**Values of surface energy and mean nearest-neighbour distance for a set of films with (001) faces that contain oxygen**

This table lists the surface energy and mean nearest-neighbour distance of 11 films with (001) faces that contain oxygen. All values were calculated with rigid-ion Morse in LAMMPS 22 Jul 2025.

| crystal | crystal structure | film | surface energy (J/m²) | mean nearest-neighbour distance (Å) |
|---|---|---|---|---|
| SrO(001) | rock salt | 15.6 Å | 0.6 | 2.573 |
| Ba2SnO4(001) | I4/mmm | 13.3 Å | 0.6 | 2.269 |
| CaO(001) | rock salt | 14.3 Å | 0.8 | 2.387 |
| SiO2(001) | rutile | 5.4 Å | 0.9 | 1.654 |
| MgO(001) | rock salt | 4.3 Å | 1.1 | 2.121 |
| ZrO2(001) | I4_1/amd | 10.7 Å | 1.7 | 2.088 |
| ZnSn2O5(001) | Cmcm | 15.6 Å | 2.0 | 1.965 |
| LiAlO2(001) | P4_12_12 | 4.7 Å | 2.0 | 1.720 |
| Mg4ZnO5(001) | Immm | 14.8 Å | 2.0 | 2.078 |
| Si2SnO6(001) | C2/c | 5.1 Å | 2.1 | 1.653 |
| SnO2(001) | rutile | 9.6 Å | 2.5 | 1.978 |

- The mean nearest-neighbour distance and the surface energy tend to move in opposite directions in this table. A crystal with a larger mean nearest-neighbour distance will most often have a lower surface energy. A few may break the pattern.
- Here is a case that breaks the rule. Mg4ZnO5(001) has a mean nearest-neighbour distance of 2.078 Å, SiO2(001) one of 1.654 Å. So the mean nearest-neighbour distance is larger for Mg4ZnO5(001). Its surface energy is 2.0 J/m², though, and that is higher than 0.9 J/m² for SiO2(001).
- We see the same kind of exception for SnO2(001) and LiAlO2(001). The mean nearest-neighbour distance is larger for SnO2(001) (1.978 Å) than for LiAlO2(001) (1.720 Å). The surface energy does not follow. It is higher for SnO2(001) (2.5 J/m²) than for LiAlO2(001) (2.0 J/m²).
- Start with the extremes. SrO(001) has the largest mean nearest-neighbour distance in the table, at 2.573 Å. Si2SnO6(001) has the smallest, at 1.653 Å.
- Compare SiO2(001) and Si2SnO6(001). Their mean nearest-neighbour distance is nearly the same: 1.654 Å and 1.653 Å. Their surface energy is clearly not: 0.9 J/m² and 2.1 J/m².